For 9 crystals that contain phosphorus, the minimum direct gaps were calculated with HSE06@PBE using GPAW, and the results are given below. Before these calculations, all structures had been relaxed with LDA. The column for mean atomic mass is derived from the formula alone.

\begin{tabular}{lrrr}
\hline
crystal & structure & minimum direct gap (eV) & mean atomic mass (u) \\
\hline
MgBe2P2 & P-3m1 & 3.6 & 21 \\
GaAlP2 & P3m1 & 2.6 & 40 \\
AlInAsP & Pm & 1.8 & 62 \\
Al6Sb2As3P & Pmm2 & 1.5 & 55 \\
Ga2AsP & R3m & 2.0 & 61 \\
Al2AsP & R3m & 3.0 & 40 \\
Zn4Si3GeP8 & P-4 & 2.0 & 42 \\
B3PN2 & Imm2 & 1.4 & 15 \\
Ga2AsP & P-4m2 & 2.0 & 61 \\
\hline
\end{tabular}

Of all entries, MgBe2P2 has the largest minimum direct gap, 3.6 eV, and B3PN2 the smallest, 1.4 eV. The minimum direct gap does not follow the mean atomic mass in any clear way here.